Using SIESTA at the vdW-DF-cx level, we obtain the Fermi velocity and longitudinal speed of sound of 6 crystals of the CsCl type, listed in the table.

```
crystal	mean Fermi velocity (×10⁵ m/s)	longitudinal speed of sound (km/s)
VFe	2.783	6.6
FeRh	2.989	5.6
AlCo	2.991	7.3
MnCo	3.143	6.5
VMn	5.120	7.8
LuAu	7.197	3.6
```

The longitudinal speed of sound does not follow the Fermi velocity in any clear way across these crystals. The Fermi velocity is highest for LuAu, at 7.197 ×10⁵ m/s, and lowest for VFe, at 2.783 ×10⁵ m/s.